The 11 crystals of space group Cmmm that contain germanium in the table are listed with their density, minimum optical phonon frequency, maximum zone-centre phonon frequency without LO shift and volume per atom. These were obtained from calculations with PET-OMat-S in UPET.

| crystal | density (g/cm³) | min. optical phonon at Γ (cm⁻¹) | max. phonon at Γ, no LO shift (cm⁻¹) | volume per atom (Å³) |
|---|---|---|---|---|
| CdAuGe8 | 6.82 | 45.27 | 225.01 | 21.69 |
| TiTaGe2 | 9.30 | -37.66 | 276.81 | 16.69 |
| TiVGe2 | 6.59 | -49.55 | 300.74 | 15.37 |
| Co3Si2Ge | 7.43 | 17.95 | 330.78 | 11.38 |
| Mn3Co2PtGe6 | 8.29 | -134.57 | 338.06 | 15.25 |
| Mn3Co2RuGe6 | 7.56 | -113.28 | 354.14 | 14.99 |
| ZrTi2Si2Ge | 5.33 | -63.51 | 354.90 | 16.40 |
| VWSi2Ge2 | 8.49 | 127.36 | 374.73 | 14.22 |
| GeTeO4 | 5.95 | -109.19 | 631.93 | 12.28 |
| VGeO4 | 5.17 | 134.30 | 777.46 | 10.04 |
| Si3GeO8 | 4.66 | 184.58 | 872.73 | 8.45 |

The volume per atom ranges from 8.45 Å³ for Si3GeO8 to 21.69 Å³ for CdAuGe8. The volume per atom tends to fall as the maximum zone-centre phonon frequency without LO shift rises. Compare ZrTi2Si2Ge with Co3Si2Ge: the maximum zone-centre phonon frequency without LO shift is 354.90 cm⁻¹ and 330.78 cm⁻¹, so ZrTi2Si2Ge has the higher maximum zone-centre phonon frequency without LO shift. The volume per atom of ZrTi2Si2Ge (16.40 Å³) is nevertheless larger than that of Co3Si2Ge (11.38 Å³). The 3 crystals that contain oxygen have a mean volume per atom of 10.26 Å³. The others have a mean of 15.75 Å³. Imaginary phonon frequencies are listed in the table as negative numbers. Where one occurs, the structure is unstable in the given form. The calculations leave open whether each of these crystals can be made. Some have so far only been described on paper.